Table of density of states near the Fermi level and work function for films that contain calcium

I calculated the density of states near the Fermi level and work function of 12 films that contain calcium with PBEsol in VASP, and the table below lists the results.

```
crystal            crystal structure                     film  DOS within 0.2 eV of the Fermi level (states/eV per atom)  work function (eV)
Ca2MgSi2Pb(010)                    –   9 Å, Pb at the surface                                                       0.21                3.49
SrCa2Si6(11-20)                    –  12 Å, Sr at the surface                                                       0.22                3.50
BaCa2Si6(11-20)                    –  12 Å, Ba at the surface                                                       0.25                3.03
Ca2MgAgSi2(11-20)                  –   9 Å, Ag at the surface                                                       0.43                3.57
CaSn(010)                       Cmcm                   22.9 Å                                                       0.46                2.58
CaCO(100)                          –    9 Å, C at the surface                                                       0.54                2.66
CaCo2AsP(101)                      –    7 Å, P at the surface                                                       0.58                4.51
CaMn2P2(11-20)                 P-3m1                    5.6 Å                                                       0.60                3.53
Ca2ZnHg(110)                       –  10 Å, Zn at the surface                                                       0.80                3.13
Ca2Cu(010)                      Pnma                    8.3 Å                                                       0.80                2.99
CaGe2(10-10)                  P6_3mc                    3.5 Å                                                       0.81                4.26
BaCaLi4(10-10)                     –  11 Å, Ba at the surface                                                       0.84                2.29
```

The work function does not follow the density of states near the Fermi level in any obvious way here. I get the lowest density of states near the Fermi level for Ca2MgSi2Pb(010) (0.21 states/eV per atom) and the highest density of states near the Fermi level for BaCaLi4(10-10) (0.84 states/eV per atom). The density of states near the Fermi level hardly separates Ca2Cu(010) from CaGe2(10-10) (0.80 states/eV per atom against 0.81 states/eV per atom), while the work function does: 2.99 eV against 4.26 eV. Averaged over the 4 crystals that contain silicon, the density of states near the Fermi level is 0.28 states/eV per atom. For the rest it is 0.68 states/eV per atom.